## Calculated bulk modulus and Grüneisen parameter of crystals that contain silicon

Calculations with PET-OMAD-S in UPET gave the bulk modulus and Grüneisen parameter shown here. The table contains 10 crystals that contain silicon.

| crystal | structure | bulk modulus (GPa) | Grüneisen parameter at 300 K |
|---|---|---|---|
| W3Si | Pm-3n | 270.3 | 1.810 |
| SrCo2Si2 | I4/mmm | 88.0 | 1.104 |
| Hf4Si3GeS4 | I-42m | 137.7 | 1.387 |
| HfNiSi | half-Heusler | 157.3 | 1.427 |
| HfBeSi | P6_3/mmc | 144.4 | 1.082 |
| SiSe2 | Cc | 19.5 | 0.646 |
| RuWSi | half-Heusler | 235.4 | 2.059 |
| SiGe | P-3m1 | 76.1 | 0.465 |
| SiSn7 | P-43m | 43.5 | 0.565 |
| CoNiSi4 | P4/mmm | 172.0 | 1.703 |

Among these crystals, the bulk modulus is highest for W3Si (270.3 GPa). It is lowest for SiSe2 (19.5 GPa). As a rule, a larger Grüneisen parameter comes with a higher bulk modulus. The trend is clear but not strict. SiSe2 and SiGe go against this tendency. SiSe2 has the larger Grüneisen parameter of the two (0.646 against 0.465). Yet its bulk modulus is lower (19.5 GPa against 76.1 GPa).